# Computed lattice parameter a, Debye temperature and Young's modulus of crystals of the Cu3Au type

Here you will find calculated values of the lattice parameter a, Debye temperature and Young's modulus for 11 crystals of the Cu3Au type. The calculations were done with r2SCAN in VASP 6.6.1.

| crystal | a (Å) | elastic Debye temperature (K) | Young's modulus (GPa) |
|---|---|---|---|
| AlNi3 | 3.53 | 538.47 | 256.91 |
| Ni3Ge | 3.54 | 478.34 | 249.98 |
| TaIr3 | 3.90 | 436.93 | 554.48 |
| TaRu3 | 3.88 | 428.58 | 355.88 |
| ScIr3 | 3.93 | 362.10 | 321.27 |
| Ti3Hg | 4.12 | 331.36 | 142.70 |
| Cu3Pd | 3.68 | 331.31 | 141.36 |
| AlPd3 | 3.87 | 330.01 | 155.25 |
| Mn3Sn | 4.06 | 315.54 | 102.89 |
| CuAg3 | 4.00 | 266.98 | 109.40 |
| CaTl3 | 4.83 | 133.77 | 38.01 |

The highest Debye temperature in the table belongs to AlNi3, at 538.47 K. The lowest belongs to CaTl3, at 133.77 K. Crystals with a higher Debye temperature mostly have a higher Young's modulus as well, though not in every case. Compare AlNi3 with TaIr3. Although AlNi3 has the higher Debye temperature (538.47 K, against 436.93 K for TaIr3), its Young's modulus of 256.91 GPa is lower than the 554.48 GPa of TaIr3.